### A table of computed density and volume per atom for crystals of the ReO3 type that contain fluorine

The table lists 8 crystals of the ReO3 type that contain fluorine with their density and volume per atom. We calculated these values with PET-OMat-S, using UPET. Unlike the other columns, the mean atomic mass comes from the formula.

| crystal | mean atomic mass (u) | density (g/cm³) | volume per atom (Å³) |
|---|---|---|---|
| ScF3 | 25.49 | 2.51 | 16.839 |
| TiF3 | 26.22 | 2.82 | 15.433 |
| AlF3 | 20.99 | 2.89 | 12.044 |
| YF3 | 36.48 | 2.90 | 20.920 |
| FeF3 | 28.21 | 3.15 | 14.885 |
| LaF3 | 48.98 | 3.16 | 25.706 |
| InF3 | 42.95 | 3.87 | 18.427 |
| LuF3 | 57.99 | 5.02 | 19.177 |

- Crystals with a higher mean atomic mass tend to have a larger volume per atom. The trend is not strict.
- Compare FeF3 with ScF3. The mean atomic mass is higher for FeF3 (28.21 u against 25.49 u). The volume per atom is smaller for FeF3 (14.885 Å³ against 16.839 Å³).
- At 25.706 Å³, LaF3 shows the largest volume per atom of the set. AlF3 shows the smallest, with 12.044 Å³.
- Moving one element down its group gives ScF3 16.839 Å³, YF3 20.920 Å³, LaF3 25.706 Å³. The volume per atom increases steadily.